### Fermi velocity and density of states near the Fermi level of crystals of space group P6/mmm

This entry covers 9 crystals of space group P6/mmm. Their Fermi velocity and density of states near the Fermi level were calculated with SCAN, using VASP. r2SCAN was used for the preceding structure relaxation. The mean atomic mass needs no calculation. The formula fixes it.

```
crystal  mean Fermi velocity (×10⁵ m/s)  mean atomic mass (u)  DOS within 0.2 eV of the Fermi level (states/eV per atom)
LaZn2                             3.404                    90                                                        1.0
BaLi2                             4.622                    50                                                        0.7
LaAg2                             4.713                   118                                                        0.8
LaAl2                             5.127                    64                                                        0.5
LaGa2                             5.256                    93                                                        0.5
SrGa2                             5.760                    76                                                        0.4
BaTl2                             5.831                   182                                                        0.7
BaSi2                             5.904                    64                                                        0.6
YGa2                              6.982                    76                                                        0.4
```

In this table, the Fermi velocity tends to be lower where the density of states near the Fermi level is higher. Compare BaTl2 with LaAl2. The density of states near the Fermi level of BaTl2 is higher, at 0.7 states/eV per atom versus 0.5 states/eV per atom. Its Fermi velocity, at 5.831 ×10⁵ m/s versus 5.127 ×10⁵ m/s, is higher all the same. BaSi2 and SrGa2 form a further exception. BaSi2 has the higher density of states near the Fermi level, 0.6 states/eV per atom against 0.4 states/eV per atom, yet its Fermi velocity is higher, 5.904 ×10⁵ m/s against 5.760 ×10⁵ m/s. The 3 crystals that contain gallium have a mean density of states near the Fermi level of 0.4 states/eV per atom. The others have a mean of 0.7 states/eV per atom.